## Density of states near the Fermi level and defect formation energy of point defects in crystals that contain carbon: calculated values

I calculated the density of states near the Fermi level and defect formation energy of 13 point defects in crystals that contain carbon with PBEsol, using Quantum ESPRESSO 7.5, and the values are collected below.

```
crystal     crystal structure                                              defect  DOS within 0.4 eV of the Fermi level (states/eV per atom)  defect formation energy (eV)
TaNbC2                  P-6m2                        Ta vacancy, cell of 35 atoms                                                       0.59                           4.5
Nb2CN                    P3m1  Nb vacancy (next to 3 C and 1 N), cell of 35 atoms                                                       0.56                           3.6
Sr2Sc2As2C              P-6m2          Sc vacancy (6-fold site), cell of 27 atoms                                                       0.55                           4.2
Ti2CO                    R-3m                         C vacancy, cell of 27 atoms                                                       0.49                           2.4
ZrHf4CN4                  R3m           N vacancy (site 1 of 4), cell of 29 atoms                                                       0.28                           3.5
HfTi3C2N2                Pmmm                        Hf vacancy, cell of 31 atoms                                                       0.28                           7.0
HfTa4C5                  C2/m                    O interstitial, cell of 31 atoms                                                       0.27                           1.8
ZrTaC2                 P4/mmm                    O interstitial, cell of 33 atoms                                                       0.26                           1.1
Si2GeC                   Pmm2          Si vacancy (next to 2 C), cell of 31 atoms                                                       0.20                           1.5
Zr2HfCN2                 P3m1          Zr vacancy (next to 6 N), cell of 23 atoms                                                       0.18                           3.9
Si3GeSn2C4                R3m   Sn-on-Si antisite (next to 3 C), cell of 30 atoms                                                       0.12                           0.3
Si4GeC                   P3m1                  Si-on-C antisite, cell of 24 atoms                                                       0.12                          −1.7
Si7C                    P-4m2                         C vacancy, cell of 31 atoms                                                       0.11                           0.4
```

Broadly, the defect formation energy rises with the density of states near the Fermi level across the table, though not in every case. Compared with the Hf vacancy in HfTi3C2N2, the Nb vacancy in Nb2CN has a higher density of states near the Fermi level (0.56 states/eV per atom against 0.28 states/eV per atom) and still a defect formation energy that is lower (3.6 eV against 7.0 eV).

All defects are neutral. Their energies are for atoms exchanged with the pure elements.